Lattice parameter b and volume per atom for a set of crystals of space group Pbam that contain oxygen

In the table below, 14 crystals of space group Pbam that contain oxygen are listed together with their lattice parameter b and volume per atom, which were calculated with r2SCAN using VASP 6.6.1.

| crystal | b (Å) | volume per atom (Å³) |
|---|---|---|
| Mg2SiO4 | 8.772 | 8.76 |
| Zn2SnO4 | 9.592 | 11.61 |
| Ca2GeO4 | 9.336 | 11.88 |
| Sr2Mn2O5 | 10.859 | 12.69 |
| Cd2SnO4 | 9.962 | 12.78 |
| Ca2SnO4 | 9.733 | 13.12 |
| Cd2PbO4 | 9.983 | 13.53 |
| V2O5 | 12.109 | 13.58 |
| Ca2PbO4 | 9.791 | 13.91 |
| PbZrO3 | 11.828 | 14.39 |
| Sr2PbO4 | 10.140 | 15.77 |
| Nb2O5 | 12.294 | 17.14 |
| Ta2O5 | 12.016 | 17.29 |
| Ba2PbO4 | 10.640 | 17.91 |

In this set, the lattice parameter b is largest for Nb2O5 and smallest for Mg2SiO4, with values of 12.294 Å and 8.772 Å. For most entries, a larger lattice parameter b is accompanied by a larger volume per atom. An exception is found in Sr2Mn2O5 and Ca2PbO4: Sr2Mn2O5 has the larger lattice parameter b of the two (10.859 Å against 9.791 Å), yet its volume per atom is smaller than that of Ca2PbO4 (12.69 Å³ against 13.91 Å³).